Calculated change in volume per atom, distance to the site's neighbours and maximum gap near the Fermi level of cadmium-doped crystals

The following table holds calculated change in volume per atom, distance to the site's neighbours and maximum gap near the Fermi level for 17 cadmium-doped crystals. The calculations used r2SCAN and were run in the unnamed plane-wave code.

| crystal | crystal structure | defect | change in volume (%) | mean distance to neighbours (Å) | max. gap near the Fermi level (eV) |
|---|---|---|---|---|---|
| InS | Pnnm | Cd-doped, cell of 32 atoms | −2.6 | 2.6466 | 1.4 |
| Ga3InP4 | Amm2 | Cd-doped, cell of 32 atoms | −0.3 | 2.4925 | 1.3 |
| InP | wurtzite | Cd-doped, cell of 36 atoms | −0.2 | 2.5586 | 1.1 |
| MgHg3Te4 | I-42m | Cd-doped, cell of 32 atoms | 0.0 | 2.8376 | 0.5 |
| GeTe | R3m | Cd-doped, cell of 32 atoms | 0.2 | 3.0882 | 0.3 |
| Sc4In3N7 | C2/m | Cd-doped, cell of 28 atoms | 0.4 | 2.3852 | 1.7 |
| Mg2ZnSe2S | Cmc2_1 | Cd-doped, cell of 48 atoms | 1.0 | 2.5787 | 3.1 |
| ZnS | P6_3mc | Cd-doped, cell of 48 atoms | 1.1 | 2.4881 | 2.6 |
| Ga3InAs4 | P-43m | Cd-doped, cell of 32 atoms | 1.2 | 2.6097 | 0.5 |
| AlN | wurtzite | Cd-doped, cell of 72 atoms | 1.3 | 2.1596 | 4.1 |
| GaCuSiSe4 | I-4 | Cd-doped, cell of 35 atoms | 1.6 | 2.6231 | 1.9 |
| ZnTe | P6_422 | Cd-doped, cell of 24 atoms | 1.7 | 2.8318 | 0.9 |
| Zn2GaNO2 | Cmc2_1 | Cd-doped, cell of 36 atoms | 2.1 | 2.1627 | 0.8 |
| AlGa2InO6 | R3 | Cd-doped, cell of 40 atoms | 2.7 | 2.1921 | 2.7 |
| KZnF3 | cubic perovskite | Cd-doped, cell of 40 atoms | 3.0 | 2.1694 | 4.4 |
| SiO2 | rutile | Cd-doped, cell of 48 atoms | 4.1 | 2.0376 | 5.9 |
| Li2O | antifluorite | Cd-doped, cell of 48 atoms | 6.0 | 2.2898 | 3.5 |

As a tendency, the distance to the site's neighbours is smaller in those crystals whose maximum gap near the Fermi level is larger. Compare Cd-doped Mg2ZnSe2S and Cd-doped Zn2GaNO2: the first has the larger maximum gap near the Fermi level, 3.1 eV against 0.8 eV, but its distance to the site's neighbours is larger, 2.5787 Å against 2.1627 Å. The 3 crystals that contain tellurium have a mean distance to the site's neighbours of 2.9192 Å, the others one of 2.3853 Å. The largest distance to the site's neighbours in the table belongs to Cd-doped GeTe, the smallest distance to the site's neighbours to Cd-doped SiO2.